**Calculated surface energy, electron affinity and minimum direct gap of films with (110) faces**

The table lists the surface energy, electron affinity and minimum direct gap of 12 films with (110) faces, calculated with LDA in GPAW.

| crystal | crystal structure | film | surface energy (J/m²) | electron affinity (eV) | minimum direct gap (eV) |
|---|---|---|---|---|---|
| RbBr(110) | CsCl type | 11.2 Å | 0.23 | 1.8 | 3.679 |
| SrO(110) | rock salt | 5.4 Å | 1.56 | 2.1 | 1.051 |
| Na2S(110) | antifluorite | 11.3 Å | 0.48 | 2.6 | 2.308 |
| Si2N2O(110) | Cmc2_1 | 14.0 Å | 2.08 | 3.2 | 3.918 |
| Sc2Si2O7(110) | C2/m | 10.1 Å | 1.15 | 3.3 | 4.370 |
| InAs(110) | zinc blende | 4.3 Å | 0.55 | 3.8 | 1.499 |
| ScInN2(110) | P4/mmm | 9.0 Å | 1.19 | 3.9 | 0.718 |
| CdTe(110) | zinc blende | 9.1 Å | 0.35 | 4.1 | 1.367 |
| InAlN2(110) | I-42d | 8.2 Å | 2.12 | 4.5 | 1.050 |
| SiS2(110) | I-42d | 13.3 Å | 0.82 | 4.6 | 2.330 |
| GaP(110) | zinc blende | 9.6 Å | 0.99 | 4.7 | 1.571 |
| AgInTe2(110) | I-42d | 6.7 Å | 0.37 | 4.7 | 0.914 |

Of all entries, the surface energy is highest for InAlN2(110), at 2.12 J/m², and lowest for RbBr(110), at 0.23 J/m². The minimum direct gap does not follow the surface energy in any clear way. Of the entries, 3 contain nitrogen. Their mean surface energy is 1.80 J/m², compared with 0.72 J/m² for the remainder. With almost equal surface energies, 2.08 J/m² and 2.12 J/m², Si2N2O(110) and InAlN2(110) still differ clearly in minimum direct gap: 3.918 eV against 1.050 eV.